Results for crystals that contain lithium: density and maximum atomic spin moment

Calculations with PBE in VASP 6.6.1 gave the density and maximum atomic spin moment of the 6 crystals that contain lithium listed here.

```
crystal                density (g/cm³)  max. spin moment of an atom (μB)
LiCeBi (half-Heusler)             7.43                             1.145
LiFeP2O7 (P2_1)                   2.91                             4.078
Li3FeF6 (R-3)                     2.91                             4.162
Li2MnF6 (P-31c)                   3.11                             2.719
Li4VSbO6 (C2)                     4.26                             1.739
Li2VCrO4 (C2/m)                   4.24                             2.592
```

As a tendency, the maximum atomic spin moment was smaller for crystals with a higher density.